# Crystals with the half-Heusler structure: elastic constant C12, Poisson's ratio and lattice parameter a

This record gives calculated elastic constant C12, Poisson's ratio and lattice parameter a for 8 crystals with the half-Heusler structure. The calculations were run in SevenNet with SevenNet-0.

\begin{tabular}{lrrr}
\hline
crystal & C12 (GPa) & Poisson's ratio & a (Å) \\
\hline
LuHgSn & 64.4 & 0.47 & 6.85 \\
YRuBi & 62.1 & 0.36 & 6.63 \\
LiMgBi & 30.0 & 0.41 & 6.61 \\
ZrNiSn & 89.7 & 0.38 & 6.16 \\
TiNiSb & 101.8 & 0.35 & 5.95 \\
TiFeSb & 92.3 & 0.33 & 5.91 \\
NiPtSi & 169.4 & 0.43 & 5.55 \\
AlCoNi & 125.2 & 0.39 & 5.48 \\
\hline
\end{tabular}

The Poisson's ratio did not follow the lattice parameter a in any evident way.